## Calculated work function, net spin moment per atom and density of states near the Fermi level of films with (110) faces

The work function, net spin moment per atom and density of states near the Fermi level of 11 films with (110) faces were calculated with PBE in VASP and are listed below. Structures: relaxed with PBEsol before these calculations.

| crystal | crystal structure | film | work function (eV) | net moment per atom (μB) | DOS within 0.2 eV of the Fermi level (states/eV per atom) |
|---|---|---|---|---|---|
| MnZn(110) | CsCl type | 6.2 Å | 4.66 | 1.7 | 0.9 |
| MnPtAs(110) | half-Heusler | 10.5 Å | 4.57 | 1.3 | 0.4 |
| TiAu(110) | Pmma | 7.3 Å | 4.04 | 0.4 | 1.0 |
| ZnCo2Sn(110) | P4/mmm | 4.3 Å | 4.40 | 0.6 | 1.3 |
| MnCoNiPt(110) | – | 8 Å, Mn at the surface | 4.89 | 1.6 | 1.1 |
| AlFe(110) | CsCl type | 10.1 Å | 4.56 | 0.6 | 1.0 |
| AlFeCo2(110) | Heusler | 4.0 Å | 4.68 | 1.2 | 1.0 |
| MnInNi2(110) | Heusler | 8.4 Å | 4.46 | 1.1 | 0.7 |
| Fe3Si(110) | Fm-3m | 7.9 Å | 4.78 | 1.4 | 0.9 |
| MnCo2Si(110) | Heusler | 7.9 Å | 4.75 | 1.1 | 0.7 |
| FeCoNi2(110) | Pmmm | 8.0 Å | 5.08 | 1.4 | 0.9 |

Net spin moment per atom: maximum 1.7 μB (MnZn(110)), minimum 0.4 μB (TiAu(110)). Net spin moment per atom and work function mostly rise together: a larger net spin moment per atom usually means a larger work function. Counterexample: MnZn(110) and Fe3Si(110). Net spin moment per atom: 1.7 μB and 1.4 μB. Work function: 4.66 eV and 4.78 eV. So MnZn(110) has the larger net spin moment per atom and yet the smaller work function. The 5 crystals that contain manganese have a mean net spin moment per atom of 1.4 μB, the others one of 0.9 μB.